The table below lists the elastic constant C44, elastic constant C13 and elastic constant C11 of 8 crystals that contain lead, calculated with SevenNet-0 in SevenNet. Unlike the other columns, the mean atomic mass is not obtained from the calculations but from the composition.

```
crystal     structure  mean atomic mass (u)  C44 (GPa)  C13 (GPa)  C11 (GPa)
Ca2SnPbO6      P4/mmm                  50.2         48      60.45        211
GeSnPb6C6         R3m                 107.6          5      60.31        124
PbAs2O6         P-31m                  50.3         36      57.42        228
Pb2TeO           R-3m                 139.5         26      44.04         57
Pb3SeS2         P-3m1                 127.4         34      38.19         75
Pb2SbF         P4/mmm                 138.8         12      31.85         81
PtPb2            P31m                 203.2          5      22.75         61
SnPb3Te3Se     P4/mmm                 150.3         12      10.77         66
```

On the whole, the mean atomic mass is lower where the elastic constant C44 is higher, though the tendency is not strict. The tendency does not hold for Pb2TeO and GeSnPb6C6. Although the elastic constant C44 of Pb2TeO is higher (26 GPa, compared with 5 GPa), its mean atomic mass of 139.5 u is higher than the 107.6 u of GeSnPb6C6. The 3 crystals that contain oxygen have a mean elastic constant C44 of 37 GPa, the remaining ones a mean of 14 GPa.